Using SIESTA, the effective electron mass, density and elastic constant C11 of the 16 crystals of space group R-3m collected in this table were computed with PBE.

| crystal | electron mass (mₑ) | density (g/cm³) | C11 (GPa) |
|---|---|---|---|
| SrMgS2 | 0.42 | 3.211 | 99 |
| KYF4 | 0.55 | 3.415 | 101 |
| SrMgF4 | 0.50 | 3.785 | 69 |
| Na2Sn2O3 | 0.31 | 4.083 | 73 |
| BaHgS2 | 0.39 | 4.206 | 28 |
| BaSnS2 | 0.28 | 4.483 | 78 |
| BaHgSe2 | 0.32 | 4.541 | 23 |
| ScAgF4 | 0.64 | 4.692 | 121 |
| SrCdF4 | 0.54 | 4.974 | 113 |
| MgZnSe2 | 0.22 | 5.008 | 124 |
| Sc2Al2InN5 | 0.54 | 5.101 | 395 |
| MgGeN2 | 0.38 | 5.197 | 415 |
| ScInN2 | 0.21 | 6.284 | 353 |
| ScAuF4 | 0.67 | 6.343 | 112 |
| YInN2 | 0.16 | 6.866 | 298 |
| ZnGeN2 | 0.43 | 6.915 | 399 |

Crystals with a higher elastic constant C11 tend to have a higher density as well. An exception is SrMgS2: its elastic constant C11 (99 GPa) is higher than that of BaHgSe2 (23 GPa), yet its density, 3.211 g/cm³, is lower than that of BaHgSe2 (4.541 g/cm³). The crystals Sc2Al2InN5 and ZnGeN2 have almost the same elastic constant C11, 395 GPa and 399 GPa, but clearly different values of density, 5.101 g/cm³ and 6.915 g/cm³.